### Formation energy and volume per atom of crystals that contain carbon

Here we turn to 7 crystals that contain carbon, whose formation energy and volume per atom were calculated with PBE. All calculations were made in GPAW 26.7.0, and the table below sets out the results.

```
crystal     structure  formation energy (eV/atom)  volume per atom (Å³)
ZrHfC2         P4/mmm                      -0.964                12.810
HfTa5C6         P-3m1                      -0.724                11.424
TaMo2C3         P-6m2                      -0.200                10.772
ZrSi4C5          Imm2                      -0.114                11.590
Nb2Si2Ge3C       Fmm2                       0.270                17.750
Al4Ga8C3           C2                       0.285                19.700
Ta4Ge3C         P-43m                       0.675                21.549
```

- Of all the crystals in the table, Ta4Ge3C has the highest formation energy, 0.675 eV/atom, and ZrHfC2 the lowest, -0.964 eV/atom.
- The volume per atom tends to follow the formation energy. Crystals whose formation energy is higher mostly show a larger volume per atom, though not in every case.
- Compare TaMo2C3 with ZrHfC2. The formation energy is -0.200 eV/atom for TaMo2C3 and -0.964 eV/atom for ZrHfC2, so that of TaMo2C3 is higher. Even so, the volume per atom of TaMo2C3, 10.772 Å³, is smaller than that of ZrHfC2, 12.810 Å³.